Each row of the table is one of 18 germanium vacancies in crystals that contain germanium, and the columns give the outward shift of the neighbours and maximum shift of a host atom. These values were obtained by calculation with Tersoff in LAMMPS.

| crystal | crystal structure | defect | mean outward shift of neighbours (Å) | max. shift of a host atom (Å) |
|---|---|---|---|---|
| Si5Ge2 | R3m | Ge vacancy (site 1 of 4), cell of 41 atoms | -0.659 | 2.6 |
| SiGe3 | P3m1 | Ge vacancy (site 5 of 9), cell of 35 atoms | -0.632 | 2.5 |
| SiGe13 | R3m | Ge vacancy (site 2 of 13), cell of 41 atoms | 0.121 | 0.1 |
| Si5Ge | Imm2 | Ge vacancy, cell of 29 atoms | -0.121 | 0.6 |
| Si5Ge3 | P3m1 | Ge vacancy (site 3 of 3), cell of 31 atoms | 0.126 | 0.1 |
| Si3Ge | R3m | Ge vacancy, cell of 63 atoms | 0.178 | 0.2 |
| Si3Ge2 | C2/m | Ge vacancy (next to 1 Ge and 3 Si), cell of 29 atoms | -0.154 | 0.6 |
| SiGe7 | Amm2 | Ge vacancy (site 1 of 5), cell of 31 atoms | 0.147 | 0.2 |
| SiGe2 | Pmn2_1 | Ge vacancy (next to 4 Si), cell of 23 atoms | -0.671 | 2.6 |
| SiGe4 | I-4m2 | Ge vacancy (site 1 of 5), cell of 49 atoms | 0.208 | 0.2 |
| Si7Ge3 | Cm | Ge vacancy (site 3 of 3), cell of 29 atoms | -0.168 | 0.6 |
| Si7Ge5 | P3m1 | Ge vacancy (site 4 of 5), cell of 35 atoms | -0.135 | 0.6 |
| Si3Ge5 | Pmm2 | Ge vacancy (site 3 of 4), +0.75% biaxial strain in the (100) plane, cell of 31 atoms | 0.177 | 0.2 |
| SiGe | Cm | Ge vacancy (site 6 of 6), cell of 23 atoms | 0.082 | 0.1 |
| SiGe15 | Pm | Ge vacancy (site 14 of 15), cell of 31 atoms | 0.087 | 0.1 |
| SiGe5 | P6_3mc | Ge vacancy (site 5 of 5), cell of 47 atoms | 0.106 | 0.2 |
| Si9Ge5 | R3m | Ge vacancy (site 2 of 5), cell of 41 atoms | -0.666 | 2.6 |
| Si5Ge7 | Cm | Ge vacancy (site 7 of 7), cell of 23 atoms | 0.088 | 0.2 |

Scanning the outward shift of the neighbours column, you will find the largest value for the Ge vacancy in SiGe4, at 0.208 Å, and the smallest for the Ge vacancy in SiGe2, at -0.671 Å. In this table, maximum shift of a host atom and outward shift of the neighbours tend to pull against each other, with a larger maximum shift of a host atom in most cases pairing with a smaller outward shift of the neighbours. Not every pair follows this rule. The Ge vacancy in Si3Ge has a larger maximum shift of a host atom than the Ge vacancy in SiGe (0.2 Å against 0.1 Å), yet its outward shift of the neighbours is larger: 0.178 Å against 0.082 Å.